The table lists density of states near the Fermi level and work function for 6 films that contain palladium, calculated with optB88-vdW in SIESTA. The geometries come from an earlier relaxation with r2SCAN.

<table>
<tr><th>crystal</th><th>crystal structure</th><th>film</th><th>DOS within 0.2 eV of the Fermi level (states/eV per atom)</th><th>work function (eV)</th></tr>
<tr><td>SrPd2Ge2(100)</td><td>I4/mmm</td><td>4.4 Å</td><td>0.71</td><td>3.49</td></tr>
<tr><td>YPd2Ge2(100)</td><td>I4/mmm</td><td>8.4 Å</td><td>0.60</td><td>4.20</td></tr>
<tr><td>InNiPdSb(100)</td><td>Pmn2_1</td><td>5.5 Å</td><td>0.57</td><td>4.22</td></tr>
<tr><td>Lu2InPd2(100)</td><td>P4/mbm</td><td>11.4 Å</td><td>0.57</td><td>3.16</td></tr>
<tr><td>PdPtAs4(001)</td><td>P2_1/c</td><td>9.0 Å</td><td>0.49</td><td>5.18</td></tr>
<tr><td>NiPdGe2(010)</td><td>Pmc2_1</td><td>12.0 Å</td><td>0.47</td><td>4.33</td></tr>
</table>

Density of states near the Fermi level ranges from 0.47 states/eV per atom for NiPdGe2(010) to 0.71 states/eV per atom for SrPd2Ge2(100). Crystals with a larger work function mostly have a lower density of states near the Fermi level. Compare YPd2Ge2(100) with Lu2InPd2(100). With 4.20 eV, YPd2Ge2(100) has the larger work function (against 3.16 eV), yet its density of states near the Fermi level of 0.60 states/eV per atom is higher than the 0.57 states/eV per atom of Lu2InPd2(100).